For 6 crystals of space group Pc that contain sulfur, the mean nearest-neighbour distance, band gap and effective electron mass were calculated with PBEsol, using GPAW, and are collected in the following table.

```
crystal       mean nearest-neighbour distance (Å)  band gap (eV)  electron mass (mₑ)
Li2MgSnS4                                   2.409            2.5                0.41
Li2ZnSnS4                                   2.356            2.2                0.36
Li2MgSnSe2S2                                2.445            2.1                0.33
Li2MgSnSe3S                                 2.459            1.9                0.31
GeSeS                                       2.285            1.7                0.63
Li2MnSnS4                                   2.386            0.9                0.95
```

The mean nearest-neighbour distance ranges from 2.285 Å for GeSeS to 2.459 Å for Li2MgSnSe3S. The mean nearest-neighbour distance and the effective electron mass broadly run in opposite directions: the crystals with a larger mean nearest-neighbour distance mostly have a smaller effective electron mass. Against this tendency, Li2MgSnS4 has a larger mean nearest-neighbour distance than Li2ZnSnS4 (2.409 Å against 2.356 Å) and still a larger effective electron mass (0.41 mₑ against 0.36 mₑ).